Calculated density of states near the Fermi level, distance to the site's neighbours and substitution energy, indium-doped crystals

Here we collect density of states near the Fermi level, distance to the site's neighbours and substitution energy of 12 indium-doped crystals, each value calculated with PBEsol using Quantum ESPRESSO.

```
crystal,crystal structure,defect,DOS within 0.4 eV of the Fermi level (states/eV per atom),mean distance to neighbours (Å),substitution energy (eV)
ZnAu2SnTe4,I-42m,"In-doped, cell of 32 atoms",0.27,2.8133,-0.48
TiSi2,Cmcm,"In-doped, cell of 30 atoms",0.29,2.8148,1.59
TaNbSi2C4,P3m1,"In-doped, cell of 32 atoms",0.35,2.1809,1.88
NbCrMo2N4,P-6m2,"In-doped, cell of 32 atoms",0.36,2.2182,3.57
Nb2AlC,P6_3/mmc,"In-doped, cell of 32 atoms",0.37,3.0017,0.44
Ti2AlN,P6_3/mmc,"In-doped, cell of 32 atoms",0.45,2.9173,0.39
VMn,CsCl type,"In-doped, cell of 32 atoms",0.57,2.5718,2.12
CaHg,CsCl type,"In-doped, cell of 32 atoms",0.58,3.2601,0.20
AuPd,P4/mmm,"In-doped, cell of 32 atoms",0.59,2.8331,-1.34
Ti2SiGe,Pmmm,"In-doped, cell of 32 atoms",0.64,2.8220,1.21
Ba3LiN,P6_3/mmc,"In-doped, cell of 30 atoms",0.79,4.0347,-0.91
LaZn,CsCl type,"In-doped, cell of 32 atoms",0.92,3.2972,-0.42
```

- The distance to the site's neighbours and the density of states near the Fermi level tend to rise together here: a larger distance to the site's neighbours usually comes with a higher density of states near the Fermi level.
- In-doped Nb2AlC and In-doped Ti2SiGe do not fit the tendency. With the larger distance to the site's neighbours (3.0017 Å against 2.8220 Å), In-doped Nb2AlC still has the lower density of states near the Fermi level (0.37 states/eV per atom against 0.64 states/eV per atom).
- The density of states near the Fermi level spans from 0.27 states/eV per atom for In-doped ZnAu2SnTe4 to 0.92 states/eV per atom for In-doped LaZn.

Each defect is neutral, and its energy counts atoms exchanged with the pure elements.